Volume per atom, band gap, formation energy and density of crystals that contain gallium

In this experiment 11 crystals that contain gallium were calculated with r2SCAN in the unnamed plane-wave code, and their volume per atom, band gap, formation energy and density are set out below.

```
crystal	structure	volume per atom (Å³)	band gap (eV)	formation energy (eV/atom)	density (g/cm³)
GaIn3Sb4	Cm	33.6	0.0	-0.215	5.567
Ga6Sb3AsP2	P31m	24.8	0.0	-0.284	5.128
YGaPt2	P6_3/mmc	18.6	0.0	-1.144	12.218
Al2Ga2SbAs3	Amm2	24.4	0.5	-0.436	4.599
GaInCdO4	R3m	12.7	1.2	-1.723	6.728
GaCuO2	R-3m	10.9	1.3	-1.510	6.302
Y5GaN6	P-6m2	16.3	1.4	-1.522	5.077
Al2Ga3InP6	P1	21.2	1.9	-0.564	3.681
ScGa2InO6	P1	12.0	2.8	-2.352	5.471
ScAl2Ga3N6	P3m1	11.5	3.1	-1.132	4.702
ZnAl3GaCdO8	R3m	10.2	3.5	-2.562	5.307
```

The volume per atom and the formation energy broadly go together: crystals whose volume per atom is larger mostly have a higher formation energy. Y5GaN6 and ScAl2Ga3N6 do not fit the pattern. With 16.3 Å³, Y5GaN6 has a larger volume per atom than ScAl2Ga3N6 with 11.5 Å³, yet the formation energy of Y5GaN6 (-1.522 eV/atom) is lower than that of ScAl2Ga3N6 (-1.132 eV/atom). A mean volume per atom of 27.6 Å³ is found for the 3 crystals that contain antimony, and of 14.2 Å³ for the rest. Of the crystals in the table, GaIn3Sb4 has the largest volume per atom, at 33.6 Å³, and ZnAl3GaCdO8 the smallest, at 10.2 Å³.